Calculated volume per atom and formation energy of crystals that contain antimony

Using VASP with PBE, the volume per atom and formation energy were calculated for 12 crystals that contain antimony, and the table below gives the values. As for the mean atomic mass, it follows from the formula rather than from the calculations.

```
crystal         structure  volume per atom (Å³)  mean atomic mass (u)  formation energy (eV/atom)
LiTi2SbO6              R3                 11.76                  32.0                      -2.443
BaCo2SbAsO8            R3                 14.53                  44.6                      -1.390
GaPb2SbO6          P4/mmm                 13.03                  70.2                      -1.343
GaIn2SbN2            P3m1                 19.62                  74.9                       0.091
AlGaInSbAs2        Pmn2_1                 27.74                  80.5                      -0.239
Al2GaSb3             Cmcm                 29.03                  81.5                       0.103
Ga2In4Sb3As3       Pmn2_1                 30.92                  99.1                      -0.164
FeSb2                Fmmm                 20.34                  99.8                       0.178
DyNi2Sb2           P4/nmm                 19.44                 104.7                      -0.560
Ho2Fe3Sb4          I4/mmm                 20.99                 109.4                      -0.310
CdSb          zinc blende                 34.98                 117.1                       0.177
Pb4Sb2O            I4/mmm                 29.09                 155.5                      -0.239
```

At one end of the range lies FeSb2, with a formation energy of 0.178 eV/atom. At the other lies LiTi2SbO6, with -2.443 eV/atom. Where the volume per atom is larger, the formation energy is mostly higher too. For Ga2In4Sb3As3 and FeSb2 the tendency does not hold. With 30.92 Å³, the volume per atom of Ga2In4Sb3As3 is larger than the 20.34 Å³ of FeSb2, yet its formation energy, -0.164 eV/atom, is lower than 0.178 eV/atom. A mean formation energy of -1.354 eV/atom is found for the 4 crystals that contain oxygen, compared with -0.091 eV/atom for the others.

Whether all of these crystals can actually be made is not shown by calculations of this kind, and some of them exist only on paper.